Calculations with PBEsol in Quantum ESPRESSO provided the band gaps of the 10 crystals of space group C2/c in the table. All crystal structures were relaxed beforehand with PBE. Mean atomic masses were computed from the formula of each crystal and are not results of the calculations.

```
crystal    mean atomic mass (u)  band gap (eV)
MgRuO3                     34.7            0.0
ZrTa2C3                    81.5            0.0
KFeTe2                     87.5            0.2
InAuO3                     72.0            1.1
AuAsO4                     56.0            1.8
TaNbAg2O6                  58.6            2.1
Mg3Al2N4                   20.3            2.6
YNbO4                      41.0            3.7
YScSi2O7                   27.5            4.4
SiO2                       20.0            5.6
```

Crystals with a higher mean atomic mass tend to have a smaller band gap, although not without exception. Compared with MgRuO3, TaNbAg2O6 has a higher mean atomic mass (58.6 u against 34.7 u) and nevertheless a larger band gap (2.1 eV against 0.0 eV). The 7 crystals that contain oxygen have a mean band gap of 2.7 eV, compared with 0.9 eV for the others.